# Survey of maximum zone-centre phonon frequency without LO shift, lattice thermal conductivity at 300 K and Young's modulus across crystals of space group R-3m

The 10 crystals of space group R-3m considered here were each calculated with PBEsol, using Quantum ESPRESSO 7.5, and their maximum zone-centre phonon frequency without LO shift, lattice thermal conductivity at 300 K and Young's modulus are collected in the table.

| crystal | max. phonon at Γ, no LO shift (cm⁻¹) | lattice thermal conductivity at 300 K (W/(m K)) | Young's modulus (GPa) |
|---|---|---|---|
| Li4NCl | 617.5 | 3.2 | 76.1 |
| RbYS2 | 268.9 | 4.1 | 71.7 |
| KLaO2 | 413.8 | 4.8 | 97.5 |
| YOF | 482.8 | 6.7 | 175.4 |
| NaScO2 | 529.5 | 11.7 | 185.6 |
| CuScO2 | 695.9 | 14.2 | 127.9 |
| Al2CO | 760.5 | 14.8 | 314.7 |
| NaCoO2 | 579.0 | 36.1 | 234.6 |
| B4C3 | 1204.9 | 42.1 | 447.0 |
| CuRhO2 | 691.3 | 64.1 | 128.1 |

- For most pairs of crystals in the table, the one with the higher lattice thermal conductivity at 300 K also has the higher Young's modulus.
- One departure from the trend concerns CuRhO2 and Al2CO. With 64.1 W/(m K) against 14.8 W/(m K), CuRhO2 has the higher lattice thermal conductivity at 300 K, but its Young's modulus (128.1 GPa) is lower than that of Al2CO (314.7 GPa).
- Among the crystals in the table, CuRhO2 has the highest lattice thermal conductivity at 300 K, at 64.1 W/(m K), and Li4NCl has the lowest lattice thermal conductivity at 300 K, at 3.2 W/(m K).